Here we look at 9 selenium interstitials. For each of them the table gives the maximum gap near the Fermi level and defect formation energy, calculated with PBE+D3(BJ) in GPAW 26.7.0.

```
crystal    crystal structure                                                                       defect  max. gap near the Fermi level (eV)  defect formation energy (eV)
W5Se4S6                   Cm                                            Se interstitial, cell of 31 atoms                                 0.9                         3.861
W3Se2S4                 P3m1                                            Se interstitial, cell of 37 atoms                                 0.3                         3.146
WMo3Se8                P-6m2                                            Se interstitial, cell of 37 atoms                                 0.5                         2.365
HfSeS                   P3m1  Se interstitial, +1.5% biaxial strain in the (0001) plane, cell of 28 atoms                                 0.8                         2.072
Se                    P3_121                                            Se interstitial, cell of 28 atoms                                 0.4                         1.775
BiSeI                   Pnma                                            Se interstitial, cell of 25 atoms                                 0.9                         1.481
In2SeS                   R3m                                            Se interstitial, cell of 29 atoms                                 0.8                         1.423
HfSnSe2S2               P2/m                                            Se interstitial, cell of 25 atoms                                 0.4                         1.135
GaSe                     R3m                                            Se interstitial, cell of 29 atoms                                 0.6                         0.945
```

Knowing the maximum gap near the Fermi level of a crystal here tells us little about its defect formation energy. Here we consider neutral defects only, and the energies assume that atoms are exchanged with the pure elements.